For 11 crystals of space group P3m1, minimum direct gaps were calculated with G0W0@PBE using VASP. The results are given below. The crystal structures were relaxed with PBE beforehand. The column for mean atomic mass is computed from the formula alone.

| crystal | minimum direct gap (eV) | mean atomic mass (u) |
|---|---|---|
| ZnBeS2 | 4.4 | 34.63 |
| YAl4BN6 | 3.8 | 24.31 |
| MgZnSe2 | 2.7 | 61.91 |
| Sc2AlInN4 | 2.4 | 35.97 |
| Sc2GaInN4 | 2.0 | 41.31 |
| B2SbAs | 1.7 | 54.58 |
| Ti2Si3C5 | 1.6 | 24.00 |
| CuBiO2 | 1.5 | 76.13 |
| MgZn2Te2Se | 1.3 | 81.54 |
| ZnCd2Te2Se | 1.0 | 104.06 |
| GaAlSb2 | 0.8 | 85.06 |

The largest minimum direct gap in the table belongs to ZnBeS2 (4.4 eV), the smallest to GaAlSb2 (0.8 eV). Crystals with a higher mean atomic mass tend to have a smaller minimum direct gap. The tendency does not hold for MgZnSe2 compared with Ti2Si3C5. With mean atomic mass values of 61.91 u and 24.00 u, their minimum direct gaps are 2.7 eV and 1.6 eV, so the minimum direct gap of MgZnSe2 is larger. YAl4BN6 and Ti2Si3C5 have nearly the same mean atomic mass (24.31 u and 24.00 u) but clearly different minimum direct gaps (3.8 eV and 1.6 eV).